For 12 crystals that contain tantalum, the densities of states near the Fermi level given here were obtained from calculations with PBEsol, performed in Quantum ESPRESSO. Of the quantities listed, the mean atomic mass alone is taken from the formula and not from the calculations.

| crystal | structure | DOS within 0.2 eV of the Fermi level (states/eV per atom) | mean atomic mass (u) |
|---|---|---|---|
| TaCo6W | P4/mmm | 0.896 | 89.8 |
| Ta2Mo | Fmmm | 0.864 | 152.6 |
| TaGa3 | Cu3Au type | 0.636 | 97.5 |
| Ta2NbC3 | P-62m | 0.600 | 81.8 |
| Ta3GeSnC3 | R3m | 0.516 | 96.3 |
| TaW4N5 | P-6m2 | 0.447 | 98.6 |
| TaNbMoP3 | R3 | 0.420 | 77.1 |
| Ta2N | CdI2 type | 0.373 | 125.3 |
| TaNb3CN3 | Pmm2 | 0.370 | 64.2 |
| Ta4CN3 | Cmmm | 0.340 | 97.2 |
| Ta6CN2 | P312 | 0.294 | 125.1 |
| HfTa2O6 | P-3m1 | 0.286 | 70.7 |

The values given here reveal no systematic dependence of the mean atomic mass on the density of states near the Fermi level.

Whether each of these crystals can be made is not settled by calculations of this type, and some have so far been described only on paper.